Table of densities of states near the Fermi level for crystals of space group Cm that contain sulfur

Below are 7 crystals of space group Cm that contain sulfur with their densities of states near the Fermi level. The values come from calculations with optB88-vdW, run in CP2K 2026.2. The structures were not relaxed with the method used here. They were relaxed with PBE+D3(BJ) first. Unlike the other values, the mean atomic mass follows directly from the formula.

```
crystal     mean atomic mass (u)  DOS within 0.2 eV of the Fermi level (states/eV per atom)
NbMoS4                      52.8                                                       0.50
NbWS4                       67.5                                                       0.46
ReMo2SeS5                   68.6                                                       0.45
TiWSe2S2                    75.6                                                       0.43
ReMo2Se3S3                  79.0                                                       0.47
WSnSe2S2                    87.4                                                       0.29
Ta3TeS5                     92.3                                                       0.34
```

NbMoS4 has the highest density of states near the Fermi level in the table, 0.50 states/eV per atom. WSnSe2S2 has the lowest density of states near the Fermi level, 0.29 states/eV per atom. In general, the higher the mean atomic mass, the lower the density of states near the Fermi level. One exception is ReMo2Se3S3 against ReMo2SeS5. ReMo2Se3S3 has the higher mean atomic mass (79.0 u against 68.6 u), but its density of states near the Fermi level is higher: 0.47 states/eV per atom against 0.45 states/eV per atom. Of these crystals, 3 contain molybdenum. Their mean density of states near the Fermi level is 0.47 states/eV per atom, against 0.38 states/eV per atom for the others.